# Volume per atom, maximum atomic spin moment, density and formation energy of crystals of space group R-3m that contain platinum

This table holds volume per atom, maximum atomic spin moment, density and formation energy for 8 crystals of space group R-3m that contain platinum, each obtained from PBEsol calculations run in Quantum ESPRESSO 7.5.

| crystal | volume per atom (Å³) | max. spin moment of an atom (μB) | density (g/cm³) | formation energy (eV/atom) |
|---|---|---|---|---|
| Li3Fe3PtO8 | 9.83 | 3.72 | 5.757 | -1.36 |
| FePt | 13.50 | 2.90 | 15.437 | -0.11 |
| MnFeCo3Pt3 | 12.75 | 3.03 | 14.206 | -0.08 |
| Fe3Ni4Pt | 11.41 | 2.62 | 10.870 | -0.05 |
| NiAgPt2 | 14.34 | 0.83 | 16.121 | -0.03 |
| FeNi2Pt | 12.07 | 2.71 | 12.663 | -0.01 |
| CoNi6Pt | 11.15 | 1.98 | 11.289 | 0.09 |
| K4NiPt | 35.14 | 0.11 | 3.230 | 0.48 |

Of all entries, Li3Fe3PtO8 reaches the largest maximum atomic spin moment (3.72 μB), while K4NiPt has the smallest (0.11 μB). Where the maximum atomic spin moment is larger, the formation energy is usually lower. MnFeCo3Pt3 and FePt go against this: MnFeCo3Pt3 has the larger maximum atomic spin moment (3.03 μB against 2.90 μB), yet its formation energy is higher, -0.08 eV/atom against -0.11 eV/atom. The 5 crystals that contain iron have a mean maximum atomic spin moment of 3.00 μB, the others one of 0.97 μB.